The table below lists the electron affinity, band gap and ionisation energy of 8 films that contain nitrogen. All values were calculated with vdW-DF2 in SIESTA. The crystal structures had been relaxed beforehand with a different method, PBE.

| crystal | crystal structure | film | electron affinity (eV) | band gap (eV) | ionisation energy (eV) |
|---|---|---|---|---|---|
| B2PN(11-20) | R3m | 8.7 Å | 4.547 | 0.68 | 5.2 |
| Sc5GaN6(100) | C2/m | 6.8 Å | 2.797 | 0.78 | 3.6 |
| Ga2PN(11-20) | P3m1 | 7.1 Å | 4.575 | 1.01 | 5.6 |
| MgSiN2(010) | Pna2_1 | 16.2 Å | 2.571 | 3.07 | 5.6 |
| ScInN2(010) | C2/m | 6.5 Å | 4.182 | 0.36 | 4.5 |
| BN(10-10) | wurtzite | 8.8 Å | 2.699 | 4.00 | 6.7 |
| ZnGeN2(11-20) | R3m | 8.1 Å | 5.422 | 0.38 | 5.8 |
| MgSnN2(11-20) | P3m1 | 8.6 Å | 5.009 | 0.24 | 5.3 |

The band gap is largest for BN(10-10) (4.00 eV). It is smallest for MgSnN2(11-20) (0.24 eV). The band gap mostly falls as the electron affinity rises. One exception is Ga2PN(11-20). Its electron affinity of 4.575 eV exceeds the 4.182 eV of ScInN2(010), but its band gap (1.01 eV) is larger than that of ScInN2(010) (0.36 eV).